Calculated maximum shift of a host atom and gap between filled and empty levels of point defects in crystals that contain oxygen

Calculated values of maximum shift of a host atom and gap between filled and empty levels are given for 15 point defects in crystals that contain oxygen. All calculations were carried out in Quantum ESPRESSO 7.5 at the PBEsol level.

```
crystal    crystal structure                                               defect  max. shift of a host atom (Å)  gap between filled and empty levels (eV)
ZrTiMn2O6                 R3                     O interstitial, cell of 41 atoms                            1.0                                     0.000
SiO2                P4_12_12                          O vacancy, cell of 23 atoms                            0.9                                     5.582
NaHO                  P2_1/m                          O vacancy, cell of 23 atoms                            0.8                                     3.401
ZnO              zinc blende                     O interstitial, cell of 33 atoms                            0.7                                     0.484
HfTiO4                  P2_1                     O interstitial, cell of 25 atoms                            0.6                                     2.428
GaInO3                   R-3                    In interstitial, cell of 41 atoms                            0.5                                     0.000
La2AlFeO6                R-3                         La vacancy, cell of 39 atoms                            0.2                                     0.027
Sc2AlGaO6                 R3           Sc vacancy (site 1 of 2), cell of 39 atoms                            0.2                                     0.000
CaTiSiO5                C2/c                  Ti-on-Si antisite, cell of 32 atoms                            0.2                                     3.179
ZnCdO2                  P3m1    Cd-on-Zn antisite (site 2 of 2), cell of 32 atoms                            0.2                                     0.000
ZrTi2GeO8                 Pm    Ge-on-Ti antisite (site 2 of 2), cell of 24 atoms                            0.2                                     3.216
Hf2TiSnO8               Immm                  Ti-on-Hf antisite, cell of 24 atoms                            0.1                                     1.739
Ba2HfTiO6               Amm2  O vacancy (next to 1 Hf and 1 Ti), cell of 29 atoms                            0.1                                     0.000
BeO                 wurtzite                          O vacancy, cell of 35 atoms                            0.1                                     4.654
Mg6SO5                  P2/m            O vacancy (site 2 of 3), cell of 23 atoms                            0.0                                     2.292
```

Within this set of crystals, the maximum shift of a host atom cannot be inferred from the gap between filled and empty levels, since no clear connection between the two is present.